### Table of lattice parameter a and density for crystals of space group R-3m that contain iridium

Below you'll find 8 crystals of space group R-3m that contain iridium with their lattice parameter a and density. These are calculated values. The method was LDA, run in SIESTA. Unlike the other columns, the mean atomic mass is fixed by the formula.

```
crystal	a (Å)	density (g/cm³)	mean atomic mass (u)
AuIrTe2	3.975	9.99	161
IrRu	2.667	18.07	147
NiIrSi4	3.897	7.19	61
RhIr	2.672	18.15	148
AuIrS2	3.506	10.21	113
Al4NiIrRu2	4.148	9.25	70
AuIrSe2	3.679	10.45	137
PtIr	2.729	22.64	194
```

Al4NiIrRu2 has the largest lattice parameter a in the table, at 4.148 Å. IrRu has the smallest, at 2.667 Å. Lattice parameter a and density mostly move in opposite directions. Where the lattice parameter a is larger, the density is usually lower. Against this, PtIr has a larger lattice parameter a than IrRu (2.729 Å against 2.667 Å). Its density, 22.64 g/cm³, is higher than that of IrRu, 18.07 g/cm³. In the series AuIrS2 3.506 Å, AuIrSe2 3.679 Å, AuIrTe2 3.975 Å, one element moves down its group. Each step raises the lattice parameter a.

Measured volumes are usually slightly larger than those from LDA. So the densities here are probably slightly too high.